The following table gives the lattice parameter a and density of 10 crystals of space group P3m1 that contain antimony, as calculated with PBE+D4 in CP2K 2026.2.

```
crystal	a (Å)	density (g/cm³)
InBSbN	3.62	6.2
AlBSbAs	3.83	4.7
AlInSbN	3.90	5.3
GaInSbN	3.90	6.1
Ga4SbAs3	4.09	5.3
Ga3SbAs2	4.13	5.3
AlGa2Sb3	4.33	5.1
Al2InSb2As	4.35	4.6
GaInSb2	4.47	5.5
GaIn2Sb3	4.54	5.5
```

The lattice parameter a did not follow the density in any recognizable way among these crystals. For the rest of the table the mean lattice parameter a was 4.25 Å, whereas for the 3 crystals that contain nitrogen it was 3.81 Å. The lattice parameter a ranged from 3.62 Å for InBSbN to 4.54 Å for GaIn2Sb3.